### Crystals of space group P4/mmm: mean nearest-neighbour distance, elastic constant C33 and elastic constant C44

This table brings together 12 crystals of space group P4/mmm and their mean nearest-neighbour distance, elastic constant C33 and elastic constant C44. The numbers come from PET-MAD-S 1.6 calculations run in UPET.

\begin{tabular}{lrrr}
\hline
crystal & mean nearest-neighbour distance (Å) & C33 (GPa) & C44 (GPa) \\
\hline
ZrVCN & 2.171 & 670 & 125 \\
NbVC2 & 2.173 & 580 & 111 \\
TaNb2AlW4 & 2.775 & 299 & 96 \\
Lu6ZnGeC2 & 2.514 & 217 & 63 \\
SrAlS2F & 2.340 & 177 & 62 \\
TaVRu2 & 2.618 & 305 & 47 \\
Ta2NbRu3 & 2.702 & 233 & 39 \\
Cd6TeSe2S3 & 2.756 & 117 & 28 \\
MgPbS2 & 2.839 & 135 & 25 \\
CdHgTeS & 2.878 & 79 & 25 \\
Y2PCl3 & 2.686 & 192 & 13 \\
Tl2BrCl & 3.377 & 41 & 6 \\
\hline
\end{tabular}

- No crystal here goes above the mean nearest-neighbour distance of Tl2BrCl, which is 3.377 Å, or below that of ZrVCN, which is 2.171 Å.
- If you sort the crystals by mean nearest-neighbour distance, the elastic constant C33 generally falls as you go, if not at every single step.
- Not all crystals follow this pattern. The mean nearest-neighbour distance is larger for TaNb2AlW4 (2.775 Å) than for SrAlS2F (2.340 Å), whereas the elastic constant C33 of TaNb2AlW4 (299 GPa) is higher than that of SrAlS2F (177 GPa).